**Computed mean nearest-neighbour distance, Fermi velocity and band gap for a set of crystals with the zinc-blende structure**

The table below lists the mean nearest-neighbour distance, Fermi velocity and band gap of 10 crystals with the zinc-blende structure. All values were calculated with LDA in GPAW.

```
crystal	mean nearest-neighbour distance (Å)	mean Fermi velocity (×10⁵ m/s)	band gap (eV)
GaTe	2.77	4.31	0.000
WN	1.98	4.88	0.000
ZrN	2.11	6.69	0.000
TaC	2.06	6.88	0.000
HS	1.87	7.14	0.000
NiSb	2.40	7.28	0.000
InGe	2.61	7.28	0.000
GaGe	2.45	7.79	0.000
GePb	2.70	8.43	0.000
PtGe	2.38	9.60	0.000
```

A clear link between Fermi velocity and mean nearest-neighbour distance is not apparent in this set of crystals. The smallest mean nearest-neighbour distance in this set, 1.87 Å, belongs to HS, and the largest mean nearest-neighbour distance, 2.77 Å, belongs to GaTe.